Band gap, formation energy and elastic constant C44 of crystals that contain oxygen

Below, the band gap, formation energy and elastic constant C44 of 7 crystals that contain oxygen are shown. These values were obtained from r2SCAN calculations in VASP.

| crystal | structure | band gap (eV) | formation energy (eV/atom) | C44 (GPa) |
|---|---|---|---|---|
| BaSiO3 | cubic perovskite | 2.2 | -2.77 | 229 |
| PbTiO3 | cubic perovskite | 1.9 | -2.56 | 109 |
| KLaHf2O6 | P4/mmm | 4.1 | -3.65 | 82 |
| SiO2 | P4_12_12 | 6.3 | -3.05 | 76 |
| SiO2 | P3_221 | 6.6 | -3.06 | 59 |
| AlO | I4/mmm | 3.0 | -2.59 | 52 |
| BeSO4 | I-4 | 7.9 | -2.03 | 38 |

The elastic constant C44 ranges from 38 GPa for BeSO4 to 229 GPa for BaSiO3. In most cases, a larger band gap goes with a lower elastic constant C44. Exceptions may occur. SiO2 (P4_12_12) is an exception. Its band gap is larger than that of AlO (6.3 eV against 3.0 eV). Yet its elastic constant C44, 76 GPa, is higher than that of AlO, 52 GPa.